### Calculated maximum atomic spin moment, maximum gap near the Fermi level and defect formation energy of barium vacancies in crystals that contain oxygen

Listed here are 10 barium vacancies in crystals that contain oxygen with their maximum atomic spin moment, maximum gap near the Fermi level and defect formation energy, calculated with PBE in VASP.

```
crystal       crystal structure                                      defect  max. spin moment of an atom (μB)  max. gap near the Fermi level (eV)  defect formation energy (eV)
Ba2MnO3                    C2/c  Ba vacancy (site 1 of 2), cell of 23 atoms                             4.027                                 0.3                           2.3
Ba2NaCu2AgO4                P-1                Ba vacancy, cell of 29 atoms                             0.242                                 1.7                           4.8
Ba2TiO4                  I4/mmm                Ba vacancy, cell of 34 atoms                             0.147                                 1.9                           7.3
Ba2ZrO4                  I4/mmm                Ba vacancy, cell of 34 atoms                             0.199                                 3.3                           7.3
Ba2CaMoO6                  I4/m                Ba vacancy, cell of 39 atoms                             0.132                                 2.2                           8.0
BaZrO3                   I4/mcm                Ba vacancy, cell of 29 atoms                             0.118                                 3.2                           8.2
Ba2ZrTiO6                 Fm-3m                Ba vacancy, cell of 29 atoms                             0.126                                 2.2                           8.4
BaTiO3                      R3m                Ba vacancy, cell of 34 atoms                             0.120                                 2.5                           8.5
Ba3Hf2SnO9                P-3m1  Ba vacancy (site 2 of 2), cell of 29 atoms                             0.224                                 3.8                           8.6
Ba2MgWO6                  Fm-3m                Ba vacancy, cell of 29 atoms                             0.185                                 2.8                           8.6
```

Crystals with a larger maximum gap near the Fermi level mostly have a higher defect formation energy as well. The tendency does not hold for the Ba vacancy in Ba2ZrO4 and the Ba vacancy in Ba2ZrTiO6. Although the maximum gap near the Fermi level of the Ba vacancy in Ba2ZrO4 is larger (3.3 eV against 2.2 eV), its defect formation energy is lower (7.3 eV against 8.4 eV). All defects are neutral, and their energies refer to exchange of atoms with the pure elements.